## Calculated Young's modulus, minimum optical phonon frequency and volume per atom of crystals of space group P2/m

The following values of Young's modulus, minimum optical phonon frequency and volume per atom for 10 crystals of space group P2/m are calculated, not measured. The calculations used PBEsol as implemented in VASP.

<table>
<tr><th>crystal</th><th>Young's modulus (GPa)</th><th>min. optical phonon at Γ (cm⁻¹)</th><th>volume per atom (Å³)</th></tr>
<tr><td>MgScSe2I</td><td>34.0</td><td>-103.34</td><td>27.2</td></tr>
<tr><td>PtSnTe4</td><td>56.8</td><td>27.10</td><td>26.9</td></tr>
<tr><td>NaLaMg4Sb4</td><td>61.0</td><td>58.12</td><td>28.5</td></tr>
<tr><td>Li2HfNiS4</td><td>81.8</td><td>-100.86</td><td>16.4</td></tr>
<tr><td>RbMg4ScAs4</td><td>82.2</td><td>37.67</td><td>23.3</td></tr>
<tr><td>NaLaMg4As4</td><td>82.5</td><td>80.09</td><td>23.7</td></tr>
<tr><td>NaLaMg4P4</td><td>93.9</td><td>104.91</td><td>21.9</td></tr>
<tr><td>TiAl</td><td>159.8</td><td>107.79</td><td>15.9</td></tr>
<tr><td>TiMo3</td><td>239.2</td><td>185.88</td><td>15.3</td></tr>
<tr><td>YSc2InN4</td><td>308.0</td><td>113.32</td><td>12.3</td></tr>
</table>

The minimum optical phonon frequency and the Young's modulus tend to go up and down together across the table. Compare Li2HfNiS4 and PtSnTe4: the Young's modulus is higher for Li2HfNiS4 (81.8 GPa as opposed to 56.8 GPa), yet the minimum optical phonon frequency of Li2HfNiS4 is lower, at -100.86 cm⁻¹ against 27.10 cm⁻¹. Going down the group for one element, as in NaLaMg4P4 104.91 cm⁻¹, NaLaMg4As4 80.09 cm⁻¹, NaLaMg4Sb4 58.12 cm⁻¹, the minimum optical phonon frequency becomes smaller with each step. The minimum optical phonon frequency is highest for TiMo3, at 185.88 cm⁻¹, and lowest for MgScSe2I, at -103.34 cm⁻¹. In this table of phonon frequencies, negative entries represent imaginary frequencies and point to an instability of the structure in its present form. Calculations of this kind do not show whether all of these crystals can be made, and some exist only on paper.